The following table gives the density of states near the Fermi level, distance to the site's neighbours and change in volume per atom for 8 tin-doped crystals. Every entry is the result of an r2SCAN+SOC calculation performed with the unnamed plane-wave code.

```
crystal  crystal structure                      defect  DOS within 0.4 eV of the Fermi level (states/eV per atom)  mean distance to neighbours (Å)  change in volume (%)
NiSi                 P2_13  Sn-doped, cell of 32 atoms                                                      0.340                           2.5509                   2.9
TiAlCu2            Heusler  Sn-doped, cell of 32 atoms                                                      0.444                           2.6937                   1.5
InRh             CsCl type  Sn-doped, cell of 32 atoms                                                      0.511                           2.7367                   0.1
Ti2InN            P6_3/mmc  Sn-doped, cell of 32 atoms                                                      0.518                           3.0128                  -0.1
TiS              NiAs type  Sn-doped, cell of 36 atoms                                                      0.663                           2.6505                   3.8
Cr3Si                Pm-3n  Sn-doped, cell of 32 atoms                                                      0.694                           2.6947                   3.0
Ti3In             P6_3/mmc  Sn-doped, cell of 24 atoms                                                      1.058                           2.9352                  -0.2
TaV2           cubic Laves  Sn-doped, cell of 24 atoms                                                      1.091                           3.0280                   0.8
```

- The distance to the site's neighbours ranges from 2.5509 Å for Sn-doped NiSi to 3.0280 Å for Sn-doped TaV2.
- Looking down the table, I see that the crystals with a larger distance to the site's neighbours mostly show a smaller change in volume per atom.
- Consider Sn-doped TaV2 and Sn-doped Ti3In. The distance to the site's neighbours is 3.0280 Å for Sn-doped TaV2 and 2.9352 Å for Sn-doped Ti3In, so Sn-doped TaV2 has the larger distance to the site's neighbours. Its change in volume per atom, however, is larger: 0.8 %, as against -0.2 %.
- I have separated the 3 crystals that contain indium from the rest. Their mean distance to the site's neighbours is 2.8949 Å, against 2.7236 Å for the others.